## Magnesium-doped crystals: distance to the site's neighbours and change in volume per atom

This entry covers 9 magnesium-doped crystals. Their distance to the site's neighbours and change in volume per atom were calculated with r2SCAN+D4, using the unnamed code.

| crystal | crystal structure | defect | mean distance to neighbours (Å) | change in volume (%) |
|---|---|---|---|---|
| InP | rock salt | Mg-doped, cell of 32 atoms | 2.74 | -0.4 |
| AlGaInP3 | P3m1 | Mg-doped, +1% biaxial strain in the (0001) plane, cell of 24 atoms | 2.49 | 0.2 |
| AlInP2 | P-4m2 | Mg-doped, cell of 32 atoms | 2.51 | 1.1 |
| LiO | P6_3/mmc | Mg-doped, cell of 32 atoms | 2.00 | 2.7 |
| CdSe | rock salt | Mg-doped, cell of 54 atoms | 2.78 | -0.3 |
| Ga3InSb4 | Cm | Mg-doped, cell of 32 atoms | 2.73 | -0.5 |
| Bi2Te2S | R-3m | Mg-doped, cell of 35 atoms | 2.84 | -2.2 |
| ZnSiO3 | Ibam | Mg-doped, cell of 40 atoms | 1.92 | -0.1 |
| Al4Ga2As3P3 | P3m1 | Mg-doped, cell of 48 atoms | 2.48 | 0.7 |

In this table, the distance to the site's neighbours tends to be smaller where the change in volume per atom is larger. Compare Mg-doped AlInP2 with Mg-doped ZnSiO3. The change in volume per atom of Mg-doped AlInP2 is larger, at 1.1 % versus -0.1 %. Its distance to the site's neighbours, at 2.51 Å versus 1.92 Å, is larger all the same. Mg-doped CdSe too goes against the tendency when set beside Mg-doped Ga3InSb4. It has the larger change in volume per atom of the two, -0.3 % compared with -0.5 % for Mg-doped Ga3InSb4. Its distance to the site's neighbours, 2.78 Å, is larger than the 2.73 Å found for Mg-doped Ga3InSb4. Of all entries, Mg-doped Bi2Te2S shows the largest distance to the site's neighbours (2.84 Å). The smallest distance to the site's neighbours belongs to Mg-doped ZnSiO3 (1.92 Å).